The table lists 8 niobium-doped crystals with their maximum atomic spin moment and change in volume per atom. All values were calculated with PBE+D3(BJ) in the unnamed code.

| crystal | crystal structure | defect | max. spin moment of an atom (μB) | change in volume (%) |
|---|---|---|---|---|
| VWSe2S2 | P3m1 | Nb-doped, cell of 24 atoms | 0.67 | 0.76 |
| ZrHf2Se5S | P3m1 | Nb-doped, cell of 63 atoms | 0.34 | -0.83 |
| VWS4 | P-6m2 | Nb-doped, cell of 24 atoms | 0.67 | 1.05 |
| HfTiCl8 | P2 | Nb-doped, cell of 40 atoms | 0.49 | 0.68 |
| ZrHfS4 | P-3m1 | Nb-doped, cell of 54 atoms | 0.26 | -1.04 |
| VMo3S8 | Imm2 | Nb-doped, cell of 24 atoms | 0.19 | 1.18 |
| CrO3 | Ama2 | Nb-doped, cell of 32 atoms | 0.54 | 0.81 |
| VMoTeS3 | P3m1 | Nb-doped, cell of 24 atoms | 0.60 | 1.01 |

The change in volume per atom ranges from -1.04 % for Nb-doped ZrHfS4 to 1.18 % for Nb-doped VMo3S8. The change in volume per atom does not follow the maximum atomic spin moment in any clear way here. The mean change in volume per atom is -0.40 % for the 3 crystals that contain hafnium, and 0.96 % for the others.